Volume per atom and elastic constant C11 in a set of crystals of space group P-3m1

This section reports calculated values of the volume per atom and elastic constant C11 for 11 crystals of space group P-3m1. All calculations were carried out in UPET at the PET-OMat-S level.

\begin{tabular}{lrr}
\hline
crystal & volume per atom (Å³) & C11 (GPa) \\
\hline
NaIrS2 & 18.42 & 167 \\
Ni2IrSi6 & 14.12 & 194 \\
MgAu2C2 & 14.32 & 155 \\
VCr5C4 & 9.80 & 376 \\
Ti5VC4 & 12.04 & 351 \\
ZnPb2TeSe2 & 27.76 & 46 \\
NiAgSb2 & 20.89 & 116 \\
NiPtTe2 & 20.36 & 142 \\
Ga3Ag2 & 19.40 & 80 \\
NbAlWC & 14.18 & 304 \\
MgPb2SeS2 & 24.73 & 82 \\
\hline
\end{tabular}

Among the entries, ZnPb2TeSe2 has the largest volume per atom, at 27.76 Å³, and VCr5C4 has the smallest volume per atom, at 9.80 Å³. In general, the volume per atom is smaller where the elastic constant C11 is higher. Against this tendency, NiAgSb2 has a higher elastic constant C11 than Ga3Ag2 (116 GPa and 80 GPa) but a larger volume per atom (20.89 Å³ and 19.40 Å³). Taken as a group, the 4 crystals that contain carbon have a mean volume per atom of 12.59 Å³, against 20.81 Å³ for the rest of the table.